For 6 point defects in crystals that contain niobium, we calculated the distance to the site's neighbours and change in volume per atom with PBEsol, using Quantum ESPRESSO, and collect the results in the following table.

| crystal | crystal structure | defect | mean distance to neighbours (Å) | change in volume (%) |
|---|---|---|---|---|
| TaNbCN | P3m1 | 25% P | 2.351 | 5.711 |
| LiNbO2 | P6_3/mmc | Cl-doped, cell of 32 atoms | 2.335 | 3.710 |
| NbVN2 | P-6m2 | 25% Zr | 2.238 | 1.696 |
| NbCoPb | Imm2 | 25% Fe, +3% biaxial strain in the (110) plane | 2.620 | 0.255 |
| TaNbP2 | Imm2 | 20% Ti | 2.495 | -0.322 |
| Hf2NbVC4 | Pmmm | 25% N | 2.208 | -1.267 |

The distance to the site's neighbours is largest for NbCoPb with 25% Fe (2.620 Å) and smallest for Hf2NbVC4 with 25% N (2.208 Å). Knowing the change in volume per atom of a crystal in this set tells one little about its distance to the site's neighbours.